## Fermi velocity, volume per atom and formation energy of crystals of space group P3m1

Each row of the table is one of 6 crystals of space group P3m1, and the columns give its Fermi velocity, volume per atom and formation energy. The numbers were calculated in VASP 6.6.1 with r2SCAN.

| crystal | mean Fermi velocity (×10⁵ m/s) | volume per atom (Å³) | formation energy (eV/atom) |
|---|---|---|---|
| TiMoC | 2.0 | 12.58 | -0.5564 |
| TaWC2 | 3.9 | 13.35 | 0.2179 |
| NbAlN2 | 3.0 | 11.96 | -1.0821 |
| InAgSn | 10.7 | 23.49 | 0.0869 |
| FeNiPt2 | 3.6 | 13.63 | -0.0897 |
| InNiAg2 | 5.8 | 16.97 | 0.1597 |

Of the crystals listed, InAgSn has the largest volume per atom (23.49 Å³) and NbAlN2 the smallest (11.96 Å³). Across the table, a higher Fermi velocity tends to go with a larger volume per atom. TaWC2 and FeNiPt2 are an example where the tendency fails: the Fermi velocity of TaWC2 is higher (3.9 ×10⁵ m/s against 3.6 ×10⁵ m/s), and still its volume per atom, 13.35 Å³, is smaller than the 13.63 Å³ found for FeNiPt2.